# Change in volume per atom and distance to the site's neighbours for a set of point defects in crystals that contain indium

Using the unnamed code with r2SCAN, we calculated the change in volume per atom and distance to the site's neighbours of 13 point defects in crystals that contain indium. The results are tabulated here.

| crystal | crystal structure | defect | change in volume (%) | mean distance to neighbours (Å) |
|---|---|---|---|---|
| InS | Pnnm | 25% Te | -6.1 | 2.732 |
| Ga4InCu3O8 | Pmm2 | Si-doped, cell of 32 atoms | -0.9 | 1.823 |
| Sr2InPd2 | C2/c | Hg-doped, cell of 30 atoms | -0.4 | 2.851 |
| Al2In2As3P | Fmm2 | 10% Hg | -0.1 | 2.609 |
| In4PN3 | P-43m | S-doped, cell of 32 atoms | 0.1 | 2.507 |
| YSc5In2N8 | R3m | C-doped, cell of 48 atoms | 0.5 | 2.288 |
| InAs | I-4m2 | S-doped, −3% biaxial strain in the (001) plane, cell of 32 atoms | 0.6 | 2.639 |
| Sc2InN3 | Immm | C-doped, cell of 30 atoms | 0.8 | 2.286 |
| Ga4In2Sb5As | Pm | Sn-doped, cell of 24 atoms | 1.1 | 2.811 |
| In3Au2Sn | R-3m | 8.33% Cd | 1.3 | 2.961 |
| ScGaInSb3 | I4mm | Zr-doped, cell of 30 atoms | 1.6 | 2.864 |
| InB2N3 | Cmc2_1 | Ge-doped, cell of 48 atoms | 3.1 | 1.857 |
| Sc5InN6 | P2/m | S-doped, cell of 24 atoms | 4.3 | 2.454 |

We find the smallest distance to the site's neighbours for Si-doped Ga4InCu3O8, 1.823 Å, and the largest for In3Au2Sn with 8.33% Cd, 2.961 Å. Within this table, distance to the site's neighbours gives little indication of change in volume per atom. The 5 crystals that contain nitrogen have a mean distance to the site's neighbours of 2.278 Å, the others 2.661 Å.